## Computed volume per atom and density of selected crystals of two elements

Table contents: volume per atom and density of 6 crystals of two elements, from r2SCAN0 calculations performed with the unnamed plane-wave code. The mean atomic masses listed are formula-based values, not calculation results.

```
crystal	structure	mean atomic mass (u)	volume per atom (Å³)	density (g/cm³)
Cu2O	Pn-3m	47.7	12.797	6.2
Cu2Se	Pn-3m	68.7	23.462	4.9
WO3	P4/nmm	58.0	13.672	7.0
Ga4C3	R-3m	45.0	12.122	6.2
Al4C3	R-3m	20.6	11.314	3.0
SnO2	rutile	50.2	11.779	7.1
```

- The largest volume per atom is found for Cu2Se, the smallest volume per atom for Al4C3.
- In most cases the volume per atom is larger where the mean atomic mass is higher.
- For SnO2 and Cu2O the trend does not hold: SnO2 has the higher mean atomic mass (50.2 u, 47.7 u for Cu2O), and its volume per atom of 11.779 Å³ is smaller than the 12.797 Å³ of Cu2O.